This entry records effective electron mass, effective hole mass and density of 9 crystals that contain lanthanum. The values were calculated with AM05, using SIESTA 5.4.2.

\begin{tabular}{lrrrr}
\hline
crystal & structure & electron mass (mₑ) & hole mass (mₑ) & density (g/cm³) \\
\hline
LaCuSeO & P4/nmm & 0.622 & 0.571 & 7.010 \\
LaTa3Pb3O12 & R3m & 0.636 & 0.862 & 9.906 \\
KLaZrTiO6 & I-4 & 1.418 & 1.241 & 5.389 \\
KLaZr2O6 & I-42m & 2.721 & 1.302 & 5.513 \\
Ca3LaTa3O12 & R3m & 0.740 & 1.330 & 6.914 \\
LaY2ScO6 & R3 & 0.907 & 1.924 & 5.413 \\
La2AlBiO6 & R-3 & 0.845 & 1.971 & 7.313 \\
La2ScAlO6 & P-6m2 & 1.019 & 2.101 & 5.191 \\
LaTaO4 & P-4m2 & 0.833 & 4.118 & 8.590 \\
\hline
\end{tabular}

On the whole, a larger effective electron mass went with a lower density in this table. KLaZr2O6 and La2ScAlO6 did not fit the tendency. KLaZr2O6 had the larger effective electron mass, 2.721 mₑ against 1.019 mₑ, and still the higher density, 5.513 g/cm³ against 5.191 g/cm³.